For 9 films with (11-20) faces, the electron affinity, band gap and surface energy were computed with PBEsol in VASP. The table shows them.

| crystal | crystal structure | film | electron affinity (eV) | band gap (eV) | surface energy (J/m²) |
|---|---|---|---|---|---|
| InAgSe2(11-20) | R-3m | 3.9 Å | 3.6 | 2.3 | 0.2 |
| Al3In2As3P2(11-20) | R3m | 6.1 Å | 4.9 | 0.5 | 0.8 |
| MgZn3O4(11-20) | R3m | 4.8 Å | 3.9 | 1.8 | 1.2 |
| Li2Ag2BrCl3(11-20) | R3m | 3.8 Å | 3.4 | 3.0 | 0.1 |
| Al3Ga2As3P2(11-20) | R3m | 4.0 Å | 3.8 | 1.8 | 0.7 |
| Pb4SeS3(11-20) | R-3m | 4.2 Å | 3.1 | 1.7 | 0.3 |
| GaAlP2(11-20) | R3m | 9.6 Å | 4.6 | 0.9 | 0.9 |
| MgCd3Te4(11-20) | R3m | 4.6 Å | 3.3 | 2.2 | 0.3 |
| Sn2TeS(11-20) | R-3m | 8.5 Å | 3.9 | 0.6 | 0.3 |

The surface energy ranges from 0.1 J/m² for Li2Ag2BrCl3(11-20) to 1.2 J/m² for MgZn3O4(11-20). On the whole, the electron affinity is larger where the surface energy is higher. An exception is MgZn3O4(11-20): its surface energy is higher than that of Al3In2As3P2(11-20) (1.2 J/m² against 0.8 J/m²), yet its electron affinity is smaller (3.9 eV against 4.9 eV). The 3 crystals that contain phosphorus have a mean surface energy of 0.8 J/m². For the others the mean is 0.4 J/m².